# Crystals that contain nickel: density and mean nearest-neighbour distance

Here we have 8 crystals that contain nickel. For each one, the density and mean nearest-neighbour distance were calculated with MACE-MPA-0 in MACE 0.3.16.

```
crystal	structure	density (g/cm³)	mean nearest-neighbour distance (Å)
BaNi2BiAs	I4mm	7.79	2.647
Ni3Au3Sn2	R-3m	12.38	2.639
Cd2Ni3Sn2	C2/m	8.32	2.586
Ni5CuSe6	R-3	7.24	2.505
TlNi2S2	I4/mmm	7.06	2.465
Co2NiSi6	I4/mmm	4.87	2.320
Co2NiSn2S2	C2/m	7.18	2.319
Co4NiCuS8	F-43m	4.88	2.227
```

The density and the mean nearest-neighbour distance tend to move together. A higher density usually comes with a larger mean nearest-neighbour distance. There can be exceptions. Ni3Au3Sn2 and BaNi2BiAs break the pattern. The density of Ni3Au3Sn2 is higher: 12.38 g/cm³ against 7.79 g/cm³. But its mean nearest-neighbour distance is smaller: 2.639 Å against 2.647 Å. In the table, Ni3Au3Sn2 has the highest density. That value is 12.38 g/cm³. At the other end sits Co2NiSi6, with 4.87 g/cm³. Look at the 3 crystals that contain tin. On average their density is 9.29 g/cm³. For the rest it is 6.37 g/cm³.